For 7 films that contain zinc, the electron affinity and mean nearest-neighbour distance were computed with r2SCAN using the unnamed plane-wave code, and the results are given in the table.

```
crystal,crystal structure,film,electron affinity (eV),mean nearest-neighbour distance (Å)
MgZn2Hg2Te5(100),I-4m2,8.9 Å,3.97,2.6794
Zn2Cd3Se2S3(11-20),R3m,6.1 Å,3.82,2.4031
Zn5Te3S2(11-20),R3m,6.1 Å,3.52,2.4098
MgZn2Cd2Te5(11-20),R3m,8.9 Å,3.44,2.6793
MgZn2N2(10-11),P-3m1,5.1 Å,3.26,2.0673
MgZnO2(11-20),R3m,6.5 Å,3.25,1.9002
Zn2BeSe2S(11-20),P3m1,7.6 Å,3.11,2.2416
```

Among these crystals, MgZn2Hg2Te5(100) shows the largest mean nearest-neighbour distance (2.6794 Å), while MgZnO2(11-20) shows the smallest (1.9002 Å). There is a general tendency for the mean nearest-neighbour distance to be larger when the electron affinity is larger. Against this tendency, the mean nearest-neighbour distance of Zn2Cd3Se2S3(11-20) is smaller than that of MgZn2Cd2Te5(11-20), 2.4031 Å as opposed to 2.6793 Å, even though Zn2Cd3Se2S3(11-20) has the larger electron affinity of the two (3.82 eV as opposed to 3.44 eV).